We calculated maximum atomic spin moments for 9 crystals of space group Cmmm. The method was PBE. The program was VASP. The results are listed below. Geometries were taken from a PBEsol relaxation done beforehand. The mean atomic mass follows directly from the formula of each crystal.

```
crystal   max. spin moment of an atom (μB)  mean atomic mass (u)
ZrFeH2                                0.64                 37.27
ZrHf2VN4                              1.25                 69.40
Hf3VN4                                1.25                 80.31
NbCrS4                                2.37                 45.52
Fe7Co                                 2.37                 56.23
NbCrTe4                               2.60                109.22
FeCuBr4                               3.53                 73.17
FeCuCl4                               3.62                 43.53
FeCuF4                                3.92                 32.56
```

The maximum atomic spin moment ranges from 0.64 μB for ZrFeH2 to 3.92 μB for FeCuF4. The maximum atomic spin moment does not follow the mean atomic mass in any clear way here.

The mean maximum atomic spin moment is 3.69 μB for the 3 crystals that contain copper. For the remaining crystals it is 1.75 μB. The series FeCuF4 3.92 μB, FeCuCl4 3.62 μB, FeCuBr4 3.53 μB replaces one element by the next one down its group. Each step lowers the maximum atomic spin moment.